The defect formation energy and outward shift of the neighbours given here for 7 point defects in crystals that contain chlorine are results of PET-OMAD-S calculations run in UPET 0.3.1.

```
crystal     crystal structure                                                defect  defect formation energy (eV)  mean outward shift of neighbours (Å)
Cs2HgGeCl6               Amm2                          Cs vacancy, cell of 29 atoms                           4.0                                   0.1
KCdCl3       cubic perovskite                          Cd vacancy, cell of 39 atoms                           3.7                                   0.1
Ca2SnPCl3              P4/mmm  Cl vacancy (next to 2 Ca and 2 Sn), cell of 27 atoms                           3.1                                  -0.4
YZrCl2                      –                   Zr vacancy, sheet, cell of 35 atoms                           2.7                                   0.0
Cu4I3Cl                 P-43m                          Cl vacancy, cell of 31 atoms                           2.3                                  -0.8
LiAuAsCl                 Pmmn                          As vacancy, cell of 31 atoms                           0.9                                   0.2
CuRh2N2Cl2                R3m     Cu-on-Rh antisite (site 2 of 2), cell of 28 atoms                           0.8                                   0.1
```

The outward shift of the neighbours and the defect formation energy appear unrelated across these crystals. The values of outward shift of the neighbours span from 0.2 Å for the As vacancy in LiAuAsCl down to -0.8 Å for the Cl vacancy in Cu4I3Cl.